**Minimum optical phonon frequency and band gap for a set of crystals of three elements**

The table lists the minimum optical phonon frequency and band gap of 10 crystals of three elements, calculated with PBE+D3(BJ) in CP2K.

```
crystal	min. optical phonon at Γ (cm⁻¹)	band gap (eV)
CdGeCl6 (R3)	49	2.3
In2AsN (P-4m2)	69	0.0
Hg2AsCl (P3m1)	13	0.0
AlGa2Sb3 (Imm2)	62	0.4
LiBiBr4 (C2/m)	50	2.4
LiHgP (half-Heusler)	168	0.0
In2SbAs (P-4m2)	38	0.0
Al4AsP3 (R3m)	69	1.3
Al2PN (R3m)	153	0.0
GaInN2 (P3m1)	132	0.2
```

Within this table, minimum optical phonon frequency does not follow band gap in any evident way. Averaged over the 3 crystals that contain indium, the band gap is 0.1 eV. The other crystals average 0.9 eV.